**Calculated Fermi velocity, density of states near the Fermi level and volume per atom in crystals that contain lanthanum**

Here 8 crystals that contain lanthanum are listed with Fermi velocity, density of states near the Fermi level and volume per atom. These values were calculated in CP2K with rev-vdW-DF2. The mean atomic mass is not a calculated result. It follows from the formula.

\begin{tabular}{lrrrr}
\hline
crystal & mean Fermi velocity (×10⁵ m/s) & mean atomic mass (u) & DOS within 0.2 eV of the Fermi level (states/eV per atom) & volume per atom (Å³) \\
\hline
LaZrN2 (R-3m) & 7.4 & 65 & 0.266 & 14.663 \\
LaH2 (fluorite) & 5.5 & 47 & 0.292 & 14.963 \\
LaPd3 (Cu3Au type) & 7.4 & 115 & 0.249 & 18.855 \\
LaGa2 (P6/mmm) & 5.2 & 93 & 0.512 & 23.892 \\
LaAg2 (P6/mmm) & 4.2 & 118 & 0.908 & 24.674 \\
La2CoNi (R3m) & 2.3 & 99 & 1.102 & 25.376 \\
LaZn (CsCl type) & 4.2 & 102 & 1.024 & 26.599 \\
LaSe (rock salt) & 8.0 & 109 & 0.532 & 28.414 \\
\hline
\end{tabular}

A higher Fermi velocity mostly goes with a lower density of states near the Fermi level. This is a tendency, not a strict rule. One exception is LaSe. Its Fermi velocity of 8.0 ×10⁵ m/s exceeds the 5.5 ×10⁵ m/s of LaH2. Its density of states near the Fermi level, 0.532 states/eV per atom, is nevertheless higher than the 0.292 states/eV per atom of LaH2. The Fermi velocity is highest for LaSe (8.0 ×10⁵ m/s). It is lowest for La2CoNi (2.3 ×10⁵ m/s).